# On the maximum atomic spin moment and gap between filled and empty levels of point defects in crystals that contain thallium

This table holds calculated maximum atomic spin moment and gap between filled and empty levels for 6 point defects in crystals that contain thallium, obtained with LDA in CP2K. The structures had been relaxed beforehand with PBEsol.

| crystal | crystal structure | defect | max. spin moment of an atom (μB) | gap between filled and empty levels (eV) |
|---|---|---|---|---|
| Tl3AsS3 | R3m | Sn-doped, +1.6% biaxial strain in the (0001) plane, cell of 28 atoms | 0.308 | 0.02 |
| TlPF6 | R-3m | Pb-doped, −1% biaxial strain in the (0001) plane, cell of 32 atoms | 0.985 | 0.28 |
| VTl3Se4 | I-43m | 6.25% As | 0.347 | 0.00 |
| TlAgGeF6 | F-43m | V-doped, cell of 36 atoms | 1.029 | 0.00 |
| VTlO3 | Pbcm | N-doped, cell of 40 atoms | 0.491 | 0.32 |
| Al3Tl3SbAs2P3 | P31m | Tl vacancy (next to 3 P and 1 Sb), cell of 35 atoms | 0.567 | 0.00 |

We saw no clear link between the maximum atomic spin moment and the gap between filled and empty levels of these crystals. The maximum atomic spin moment ranged from 0.308 μB for Sn-doped Tl3AsS3 to 1.029 μB for V-doped TlAgGeF6.